# Calculated density of states near the Fermi level and mean nearest-neighbour distance of crystals of three elements

For 12 crystals of three elements, we calculated density of states near the Fermi level and mean nearest-neighbour distance with PBEsol, using VASP 6.6.1. The results are given in the following table. Note on the table: the mean atomic mass follows from the formula and is not an output of the calculations.

| crystal | structure | mean atomic mass (u) | DOS within 0.2 eV of the Fermi level (states/eV per atom) | mean nearest-neighbour distance (Å) |
|---|---|---|---|---|
| Zr6Ga2Ni | P-62m | 83 | 1.129 | 2.7524 |
| FeCo2Pd5 | Pm | 88 | 0.922 | 2.5621 |
| Hf2V3N5 | R-3m | 58 | 0.667 | 2.1146 |
| TaPdGe | P4/nmm | 120 | 0.636 | 2.5936 |
| Ni3Au3Sn2 | Amm2 | 126 | 0.610 | 2.6698 |
| CrWB2 | Amm2 | 64 | 0.573 | 2.0224 |
| W3Mo2N5 | Amm2 | 81 | 0.512 | 2.1666 |
| MnFeSi4 | I422 | 37 | 0.491 | 2.3953 |
| MnCoAs4 | P2/m | 69 | 0.420 | 2.3564 |
| InPdSn2 | P-3m1 | 115 | 0.407 | 2.7500 |
| Ag2PdSn | P2_1/m | 110 | 0.352 | 2.7915 |
| Os2N3F3 | C2 | 60 | 0.295 | 1.8793 |

The density of states near the Fermi level ranges from 0.295 states/eV per atom for Os2N3F3 to 1.129 states/eV per atom for Zr6Ga2Ni. In this table, the density of states near the Fermi level and the mean atomic mass show no clear relation to each other.